## Calculated band gaps for crystals that contain oxygen

Band gaps were calculated for 11 crystals that contain oxygen with LDA in FLEUR MaX-R8.1 and are collected below. Input structures: relaxed with PBEsol. Mean atomic mass is not a calculated result. It follows from the formula.

| crystal | structure | band gap (eV) | mean atomic mass (u) |
|---|---|---|---|
| HfO2 | I4_1/amd | 4.3 | 70 |
| ZrHfO4 | R-3m | 3.4 | 56 |
| GeO2 | P3_221 | 3.3 | 35 |
| Hf4SnO10 | C2/m | 2.6 | 66 |
| Ba2BiSbO6 | R-3 | 1.8 | 70 |
| Gd2Se2O | Pnma | 1.1 | 98 |
| Ba2ScTaO6 | P4/mmm | 1.0 | 60 |
| RbTlO2 | R-3m | 0.9 | 80 |
| TaSbO4 | Cmmm | 0.8 | 61 |
| Fe2SnPbO6 | Fm-3m | 0.0 | 53 |
| ScWO4 | Cmmm | 0.0 | 49 |

Checked band gap against mean atomic mass: no clear connection in these data.